All values in the following table come from r2SCAN calculations in the unnamed code and give the distance to the site's neighbours and change in volume per atom of 10 point defects in crystals that contain iridium.

```
crystal      crystal structure                                                               defect  mean distance to neighbours (Å)  change in volume (%)
Zr2PtIr3Si4              P-4m2                                           Ti-doped, cell of 30 atoms                            3.103                  -0.6
PaIr3                   P4/mmm  Ni-doped, +2.4% biaxial strain in the (001) plane, cell of 32 atoms                            2.873                  -0.5
Al4NiPtIrRu               Pmmm                                           Au-doped, cell of 32 atoms                            2.818                   0.7
Ni2PtIrSi4                  Pm                                           Ag-doped, cell of 32 atoms                            2.675                   2.0
V3Ir                     Pm-3n                                           Ru-doped, cell of 32 atoms                            2.652                  -0.1
PtIrSi2                 P2_1/m                                           Sb-doped, cell of 32 atoms                            2.625                   2.1
Cr3Co3Ir2                P-6m2                                           Mo-doped, cell of 24 atoms                            2.589                   2.2
AlIr                 CsCl type                                                             6.25% Ge                            2.583                   0.5
NiPtIr2Si4                  Pm                                           Al-doped, cell of 32 atoms                            2.581                   0.4
IrO2                      Pa-3                                                             12.5% Al                            1.942                  -1.8
```

In this table the change in volume per atom and the distance to the site's neighbours show no clear relation to each other. Of all the crystals in the table, Mo-doped Cr3Co3Ir2 has the largest change in volume per atom at 2.2 %, while IrO2 with 12.5% Al has the smallest at -1.8 %.